Results for crystals that contain lead: transverse speed of sound, Poisson's ratio and density

I ran PET-OMAD-S calculations in UPET for 15 crystals that contain lead, and the table gives their transverse speed of sound, Poisson's ratio and density.

| crystal | structure | transverse speed of sound (km/s) | Poisson's ratio | density (g/cm³) |
|---|---|---|---|---|
| Si7PbC8 | R3m | 5.528 | 0.2064 | 4.63 |
| MgPb4Se2S3 | Cm | 1.898 | 0.2703 | 7.30 |
| SnPb2S3 | P-3m1 | 1.908 | 0.2932 | 6.96 |
| Si4Ge3Pb2C3 | P3m1 | 2.858 | 0.2724 | 5.94 |
| BaPb3Te4 | Pm-3m | 1.559 | 0.3083 | 7.36 |
| GePbBi2Te5 | P1 | 1.450 | 0.2725 | 7.48 |
| Pb7SeS6 | C2/m | 1.784 | 0.2958 | 7.82 |
| ZnPb2Te3 | P-3m1 | 1.228 | 0.3757 | 8.10 |
| SrPb3Te4 | Pm-3m | 1.593 | 0.2732 | 7.40 |
| Ge4SnPb | I-4m2 | 1.878 | 0.3053 | 6.18 |
| Sc3PbS4 | Pm-3m | 2.741 | 0.3133 | 5.04 |
| Ag3Pb | Cu3Au type | 1.253 | 0.3922 | 11.41 |
| BaPb3F8 | Pm-3m | 1.659 | 0.3799 | 7.12 |
| Pb4Se3S | Pm-3m | 1.660 | 0.2992 | 8.20 |
| BaPb | Cmcm | 1.261 | 0.2802 | 7.12 |

The transverse speed of sound and the density tend to move in opposite directions in this set. Pb7SeS6 does not follow this: its transverse speed of sound is higher than that of BaPb (1.784 km/s against 1.261 km/s), yet its density is higher (7.82 g/cm³ against 7.12 g/cm³). The same kind of exception appears when I compare Pb4Se3S with BaPb3Te4. The transverse speed of sound of Pb4Se3S is 1.660 km/s and that of BaPb3Te4 is 1.559 km/s, so Pb4Se3S has the higher transverse speed of sound. Even so, the density of Pb4Se3S (8.20 g/cm³) is higher than that of BaPb3Te4 (7.36 g/cm³). Although Ag3Pb and BaPb match closely in transverse speed of sound (1.253 km/s against 1.261 km/s), their density is clearly different (11.41 g/cm³ against 7.12 g/cm³).